**Crystals that contain germanium: density and maximum zone-centre phonon frequency without LO shift**

The 9 crystals that contain germanium in the following table are characterised by their density and maximum zone-centre phonon frequency without LO shift, each value being the result of a calculation with rigid-ion Morse in LAMMPS 22 Jul 2025.

| crystal | structure | density (g/cm³) | max. phonon at Γ, no LO shift (cm⁻¹) |
|---|---|---|---|
| Li2Sc2SiGe3O12 | P1 | 3.7 | 1043.85 |
| BaSi3GeO9 | P-6c2 | 3.9 | 1037.77 |
| Mg2Ge3O8 | P6_3mc | 4.8 | 915.25 |
| Zr3GeO8 | Cm | 4.9 | 980.29 |
| ZrSi2GeO8 | Cmm2 | 5.0 | 1024.97 |
| TiGe2SnO8 | Cmm2 | 5.9 | 926.96 |
| Zr4GeO10 | R-3m | 6.2 | 777.71 |
| Zr2GeO6 | Immm | 6.2 | 886.46 |
| Ba2SiGeO6 | Fm-3m | 6.7 | 781.75 |

Among these crystals the density is highest for Ba2SiGeO6, at 6.7 g/cm³, and lowest for Li2Sc2SiGe3O12, at 3.7 g/cm³. A tendency can be seen between the two properties, in that a higher density usually comes with a lower maximum zone-centre phonon frequency without LO shift. Compare ZrSi2GeO8 and Mg2Ge3O8. Although the density of ZrSi2GeO8 is higher (5.0 g/cm³ against 4.8 g/cm³), its maximum zone-centre phonon frequency without LO shift (1024.97 cm⁻¹) is higher than the 915.25 cm⁻¹ of Mg2Ge3O8.